Runs with PBEsol in VASP give the outward shift of the neighbours and maximum shift of a host atom of 11 point defects in crystals that contain aluminium shown below.

```
crystal      crystal structure                                                                                     defect  mean outward shift of neighbours (Å)  max. shift of a host atom (Å)
Al2Ga2InSb5                R3m                                          Sb-on-Ga antisite (site 1 of 2), cell of 30 atoms                                   0.3                           0.31
AlInSbP                  P-4m2                                                         P-on-Sb antisite, cell of 32 atoms                                  -0.2                           0.20
AlGaInSb3                   Cm                                          Ga-on-In antisite (site 2 of 2), cell of 24 atoms                                  -0.1                           0.13
AlGa2As3                  P3m1  As-on-Ga antisite (site 2 of 2), +3% biaxial strain in the (0001) plane, cell of 24 atoms                                   0.1                           0.13
Mg2AlB6                 P6/mmm                                                  B vacancy (site 1 of 2), cell of 35 atoms                                   0.1                           0.11
Al5Mo                   P6_322                                                        Al-on-Mo antisite, cell of 48 atoms                                   0.1                           0.09
AlGa4Sb5                   R3m                                          Ga-on-Sb antisite (site 5 of 5), cell of 30 atoms                                  -0.2                           0.20
LuAlO3                     R3c                                                               Lu vacancy, cell of 39 atoms                                   0.2                           0.29
Al2O3                     C2/m                                                  O vacancy (site 2 of 3), cell of 29 atoms                                  -0.1                           0.15
AlGa2Sb3                  P3m1                                         Al-on-Sb antisite (next to 4 Ga), cell of 24 atoms                                  -0.1                           0.12
Al3GaSb3As                 R3m                                                        Al-on-As antisite, cell of 32 atoms                                   0.1                           0.08
```

The maximum shift of a host atom is largest for the Sb-on-Ga antisite in Al2Ga2InSb5, at 0.31 Å, and smallest for the Al-on-As antisite in Al3GaSb3As, at 0.08 Å. The maximum shift of a host atom and the outward shift of the neighbours show no clear relation here. Crystals that contain indium (3 in the table) average 0.21 Å in maximum shift of a host atom, against 0.15 Å for the others.